This table gives 10 crystals that contain manganese with their density of states near the Fermi level, degree of spin polarisation near the Fermi level, mean nearest-neighbour distance and net spin moment per atom, calculated in VASP 6.6.1 with PBE.

| crystal | structure | DOS within 0.2 eV of the Fermi level (states/eV per atom) | degree of spin polarisation (%) | mean nearest-neighbour distance (Å) | net moment per atom (μB) |
|---|---|---|---|---|---|
| BaMnPb2 | I4/mmm | 0.872 | 3 | 3.141 | 0.938 |
| MnFe4Co3 | Cmm2 | 1.014 | 12 | 2.448 | 2.100 |
| MnMoB8 | P2/m | 0.130 | 16 | 1.826 | 0.070 |
| Mn3CoSi4 | R3 | 0.641 | 25 | 2.282 | 0.227 |
| MnPtO4 | Cmmm | 0.333 | 33 | 1.933 | 0.514 |
| Mn3GeC | Pm-3m | 0.681 | 36 | 2.052 | 0.577 |
| Mn6GeSnC2 | P4/mmm | 0.774 | 39 | 2.073 | 0.634 |
| PrMn2Ge2C | P4/mmm | 1.599 | 59 | 2.276 | 0.651 |
| MnFe3B4 | Pm | 0.615 | 66 | 1.968 | 0.691 |
| MnRu | CsCl type | 0.622 | 67 | 2.590 | 1.545 |

Of all entries, MnFe4Co3 has the largest net spin moment per atom, 2.100 μB, and MnMoB8 the smallest net spin moment per atom, 0.070 μB. A larger mean nearest-neighbour distance generally goes with a larger net spin moment per atom here, though not in every case. One exception: the mean nearest-neighbour distance of Mn3CoSi4 is larger than that of MnFe3B4, 2.282 Å against 1.968 Å, yet its net spin moment per atom, 0.227 μB, is smaller than 0.691 μB.